# Calculated longitudinal speed of sound, formation energy, density of states near the Fermi level and minimum optical phonon frequency of crystals of three elements

The table lists the longitudinal speed of sound, formation energy, density of states near the Fermi level and minimum optical phonon frequency of 6 crystals of three elements, calculated with PBEsol in the unnamed code.

```
crystal  structure  longitudinal speed of sound (km/s)  formation energy (eV/atom)  DOS within 0.2 eV of the Fermi level (states/eV per atom)  min. optical phonon at Γ (cm⁻¹)
VIrO4         Cmmm                                 6.9                     −1.6316                                                       0.58                            −64.0
AlMo2B2       Cmmm                                 7.8                     −0.5005                                                       0.39                            214.0
NbAlC2        P3m1                                 7.6                      0.0401                                                       0.19                            224.1
TaW2Mo        P4mm                                 5.2                     −0.1127                                                       0.42                            120.7
VCrNi8        P4/m                                 6.6                     −0.1129                                                       1.31                            165.2
ScIrSb       P-62m                                 4.7                     −0.7607                                                       0.57                            −55.1
```

The formation energy ranges from −1.6316 eV/atom for VIrO4 to 0.0401 eV/atom for NbAlC2. Most crystals with a higher minimum optical phonon frequency also show a higher formation energy, although the pattern is not strict. Compare AlMo2B2 and TaW2Mo: the minimum optical phonon frequency is 214.0 cm⁻¹ for AlMo2B2 and 120.7 cm⁻¹ for TaW2Mo, yet the formation energy of AlMo2B2, −0.5005 eV/atom, is lower than that of TaW2Mo, −0.1127 eV/atom.

Entries with a negative sign represent imaginary phonon frequencies. Their presence means the structure, in this form, is not dynamically stable.